**Calculated band gaps for crystals of space group P3m1 that contain nitrogen**

Here are 8 crystals of space group P3m1 that contain nitrogen with their band gaps. These values come from AM05 calculations run in SIESTA. Before these calculations, the structures had been relaxed with a different method, PBEsol. The mean atomic mass is listed for reference. It is fixed by the composition, not computed.

| crystal | mean atomic mass (u) | band gap (eV) |
|---|---|---|
| Ga2InSb2N | 85.30 | 0.000 |
| ScInN2 | 46.95 | 1.585 |
| TaNbN2 | 75.47 | 0.000 |
| Al5BN6 | 19.15 | 2.863 |
| AlGa3In2N6 | 45.82 | 0.798 |
| AlGaB2N4 | 21.79 | 3.519 |
| ScAl5N6 | 21.99 | 2.950 |
| VW7N8 | 90.62 | 0.000 |

Among the 4 crystals that contain aluminium, the mean band gap is 2.533 eV. The remaining crystals give 0.396 eV. On the whole, band gap and mean atomic mass move in opposite directions here. Where the band gap is larger, the mean atomic mass is usually lower. Compare ScInN2 with AlGa3In2N6. Although ScInN2 has the larger band gap, 1.585 eV against 0.798 eV, its mean atomic mass of 46.95 u is higher than that of AlGa3In2N6, 45.82 u.